# Formation energy, volume per atom and density for a set of crystals of space group Pmc2_1 that contain germanium

Using VASP with PBEsol, we calculated the formation energy, volume per atom and density of 11 crystals of space group Pmc2_1 that contain germanium. Here are the numbers. The mean atomic mass column is derived from the formula alone and is not part of the computed results.

| crystal | mean atomic mass (u) | formation energy (eV/atom) | volume per atom (Å³) | density (g/cm³) |
|---|---|---|---|---|
| Co4GeSn | 71.2 | −0.05 | 12.19 | 9.69 |
| GaIr2Ge | 131.7 | −0.32 | 14.82 | 14.75 |
| SiGeSn2N4 | 49.3 | −0.33 | 13.16 | 6.22 |
| TaSiGe | 93.9 | −0.33 | 15.83 | 9.85 |
| Ni2SiGe | 54.5 | −0.47 | 12.47 | 7.26 |
| Ni4SiGe | 55.9 | −0.50 | 11.05 | 8.40 |
| Co4Si3Ge | 49.1 | −0.53 | 11.63 | 7.01 |
| Pd2SiGe | 78.4 | −0.55 | 15.19 | 8.57 |
| PdPtSiGe | 100.6 | −0.59 | 15.37 | 10.87 |
| Pt2SiGe | 122.7 | −0.61 | 15.55 | 13.10 |
| HgGeH2O4 | 42.4 | −1.10 | 9.66 | 7.29 |

Broadly speaking, the crystals whose density is higher are also the ones whose mean atomic mass is higher. One exception is HgGeH2O4 compared with SiGeSn2N4: HgGeH2O4 has the higher density of the two (7.29 g/cm³ against 6.22 g/cm³), yet its mean atomic mass is lower (42.4 u against 49.3 u). SiGeSn2N4 has the heavier atoms but still the lower density, since they are spread over 13.16 Å³ per atom, compared with 9.66 Å³ in HgGeH2O4. We can follow one group of the periodic table in the series Ni2SiGe 7.26 g/cm³, Pd2SiGe 8.57 g/cm³, Pt2SiGe 13.10 g/cm³. With each step down, the density rises.